**A table of density, band gap and volume per atom for crystals of space group Cm**

We calculated the density, band gap and volume per atom for 8 crystals of space group Cm and collected the results in the table below. The method was r2SCAN, and the program was the unnamed code. Unlike the other columns, the mean atomic mass needed no calculation. We worked it out from the formula.

| crystal | density (g/cm³) | mean atomic mass (u) | band gap (eV) | volume per atom (Å³) |
|---|---|---|---|---|
| Li3AlGa2O6 | 3.737 | 24 | 1.8 | 10.488 |
| AlSb | 4.828 | 74 | 0.0 | 25.581 |
| Ga6Sb3As2P | 5.277 | 80 | 0.0 | 25.289 |
| In6Sb3As2P | 5.463 | 103 | 0.0 | 31.285 |
| K2TaNbO6 | 5.792 | 45 | 2.6 | 12.846 |
| Sr2MgCd3Bi2Sb2 | 6.309 | 120 | 0.4 | 31.541 |
| ZrTiN2 | 6.404 | 42 | 0.0 | 10.832 |
| Pb4TeSO10 | 7.092 | 72 | 2.1 | 16.806 |

The largest volume per atom in the table belonged to Sr2MgCd3Bi2Sb2, with 31.541 Å³, and the smallest to Li3AlGa2O6, with 10.488 Å³. As a rule, a larger volume per atom went along with a higher mean atomic mass in this table. The rule was a tendency, and it had exceptions. The trend did not hold for every pair. AlSb had the larger volume per atom (25.581 Å³ against 25.289 Å³), yet its mean atomic mass (74 u) was lower than that of Ga6Sb3As2P (80 u). The 4 crystals that contain antimony had a mean volume per atom of 28.424 Å³. For the other crystals the mean was 12.743 Å³.